## Calculated mean nearest-neighbour distance and density of crystals of space group P3m1

The table lists the mean nearest-neighbour distance and density of 10 crystals of space group P3m1, calculated with PET-MAD-S 1.6 in UPET. Unlike the other columns, the mean atomic mass comes from the formula, not from the calculations.

```
crystal     mean nearest-neighbour distance (Å)  density (g/cm³)  mean atomic mass (u)
Si4GeC3                                  1.9472              3.5                    28
Ti2TaSi3C6                               1.9487              5.1                    36
YAlGa2N4                                 1.9604              5.1                    39
MgGeP2                                   2.3403              2.9                    40
Si2Ge                                    2.3764              3.4                    43
Si2Sn                                    2.4737              3.9                    58
Si2Pb                                    2.4782              5.5                    88
AlTlSbP                                  2.5832              5.7                    96
Zn5PbTe5S                                2.6079              5.7                   100
Cd2TeS                                   2.6204              5.3                    96
```

Where the mean atomic mass is higher, the mean nearest-neighbour distance tends to be larger as well. The tendency does not hold for Zn5PbTe5S against Cd2TeS. With a mean atomic mass of 100 u against 96 u, Zn5PbTe5S still has a mean nearest-neighbour distance of 2.6079 Å, which is smaller than the 2.6204 Å of Cd2TeS. Of these, Cd2TeS has the largest mean nearest-neighbour distance (2.6204 Å) and Si4GeC3 the smallest mean nearest-neighbour distance (1.9472 Å).